Band gaps of crystals that contain thallium

Calculations with HSE06 in the unnamed plane-wave code were carried out for 8 crystals that contain thallium. The table lists the resulting band gaps. The mean atomic mass column was taken from the formula, not from the calculations.

| crystal | mean atomic mass (u) | band gap (eV) |
|---|---|---|
| TlBr (Cmcm) | 142.1 | 3.2 |
| TlCl (Fm-3m) | 119.9 | 3.3 |
| TlF (Pbcm) | 111.7 | 4.2 |
| Tl3AsS4 (Pnma) | 102.0 | 2.3 |
| LiTlSe2 (P-4m2) | 92.3 | 1.2 |
| TlCdF3 (cubic perovskite) | 74.8 | 5.4 |
| TlMnCl3 (cubic perovskite) | 73.1 | 3.6 |
| NaTlS2 (P-4m2) | 72.9 | 1.7 |

The data showed no consistent trend between the mean atomic mass and the band gap. TlMnCl3 and NaTlS2 had nearly the same mean atomic mass (73.1 u and 72.9 u) but clearly different band gap: 3.6 eV against 1.7 eV. The band gap was largest for TlCdF3 (5.4 eV) and smallest for LiTlSe2 (1.2 eV).